## Crystals that contain aluminium: formation energy, Debye temperature and band gap

The table below lists the formation energy, Debye temperature and band gap of 9 crystals that contain aluminium, all calculated with PBEsol in Quantum ESPRESSO.

| crystal | structure | formation energy (eV/atom) | elastic Debye temperature (K) | band gap (eV) |
|---|---|---|---|---|
| Ti6AlInC2 | Fm-3m | −0.637 | 610.4 | 0.0 |
| Be2AlRh3 | P-3m1 | −0.780 | 541.8 | 0.0 |
| AlGaBiP | P3m1 | −0.105 | 243.8 | 0.0 |
| YScAl2N4 | R3m | −1.523 | 806.5 | 0.2 |
| Sc2AlInN4 | Pmmm | −1.246 | 764.2 | 0.8 |
| YAl2InN4 | P-42m | −1.017 | 473.5 | 1.3 |
| Al2GaP3 | I-4m2 | −0.517 | 490.0 | 1.5 |
| Al2InBN4 | P-42m | −0.791 | 755.7 | 2.0 |
| NbAlO4 | P2/c | −2.900 | 654.2 | 3.2 |

The Debye temperature ranges from 243.8 K for AlGaBiP up to 806.5 K for YScAl2N4. In most of the table, the Debye temperature falls as the formation energy rises, so that a higher formation energy tends to come with a lower Debye temperature. Ti6AlInC2 and YAl2InN4 go against this. Although Ti6AlInC2 has the higher formation energy of the two (−0.637 eV/atom and −1.017 eV/atom), its Debye temperature of 610.4 K is higher than the 473.5 K of YAl2InN4. Splitting the table in two, we find a mean Debye temperature of 700.0 K for the 4 crystals that contain nitrogen and of 508.0 K for the rest.